## Table of effective electron mass, band gap, mean nearest-neighbour distance and formation energy for crystals that contain selenium

The table lists the effective electron mass, band gap, mean nearest-neighbour distance and formation energy of 7 crystals that contain selenium. All values were calculated with r2SCAN in VASP.

```
crystal         structure  electron mass (mₑ)  band gap (eV)  mean nearest-neighbour distance (Å)  formation energy (eV/atom)
Mg5ZnCdSe7           Imm2               0.380            0.8                                 2.71                       -1.20
ZnHgPbSe3            P3m1               0.148            0.9                                 2.63                       -0.45
Cs8TeSeS2            C2/m               0.347            2.2                                 3.58                       -1.24
MgCd7Se8             P3m1               0.114            1.2                                 2.64                       -0.84
Cd3Te2Se             Imm2               0.089            1.0                                 2.72                       -0.62
Mg2ZnCd3Te2Se4         Cm               0.143            1.3                                 2.59                       -0.92
MgZnSe2              R-3m               0.235            0.9                                 2.68                       -0.97
```

- The formation energy is highest for ZnHgPbSe3 and lowest for Cs8TeSeS2. The values are -0.45 eV/atom and -1.24 eV/atom.
- In most cases, the effective electron mass is smaller where the formation energy is higher. This is a tendency, not a rule.
- Compare ZnHgPbSe3 and MgCd7Se8. ZnHgPbSe3 has the higher formation energy, -0.45 eV/atom against -0.84 eV/atom. But its effective electron mass is larger, 0.148 mₑ against 0.114 mₑ.